Computed mean nearest-neighbour distance, density and band gap across crystals that contain oxygen

Listed below are the mean nearest-neighbour distance, density and band gap of 12 crystals that contain oxygen. The numbers come from calculations with PBE+D3(BJ) as the method and VASP as the code. The mean atomic mass is given for reference and is obtained from the formula alone.

| crystal | mean nearest-neighbour distance (Å) | density (g/cm³) | band gap (eV) | mean atomic mass (u) |
|---|---|---|---|---|
| Bi3Te2O (P-3m1) | 2.86 | 8.97 | 0.0 | 149.69 |
| NiPtO4 (C2/m) | 1.93 | 7.84 | 0.4 | 52.96 |
| ZrHfTeO3 (Pmm2) | 2.17 | 6.99 | 0.8 | 74.22 |
| KHg3O2 (Pmma) | 2.38 | 6.99 | 0.0 | 112.14 |
| AgO2 (Cmcm) | 2.03 | 6.47 | 0.0 | 46.62 |
| ZnCdO2 (R3m) | 2.03 | 6.11 | 0.0 | 52.45 |
| AlGa3O6 (R3) | 1.92 | 5.76 | 3.2 | 33.21 |
| SnSb2O6 (R3) | 2.05 | 5.64 | 1.3 | 50.91 |
| KTlSeO (Pmm2) | 2.43 | 5.10 | 0.0 | 84.61 |
| MgSn2O3 (C2/m) | 2.06 | 4.97 | 0.7 | 51.62 |
| KCuO (I4/mmm) | 2.12 | 3.37 | 1.3 | 39.55 |
| SnSiO4 (C2) | 1.77 | 3.35 | 2.6 | 35.13 |

The largest mean nearest-neighbour distance in this set belongs to Bi3Te2O (2.86 Å) and the smallest to SnSiO4 (1.77 Å). Crystals with a larger mean nearest-neighbour distance tend to have a higher mean atomic mass as well. The tendency does not hold for KCuO compared with NiPtO4. With 2.12 Å its mean nearest-neighbour distance is larger than the 1.93 Å of NiPtO4, while its mean atomic mass of 39.55 u is lower than 52.96 u.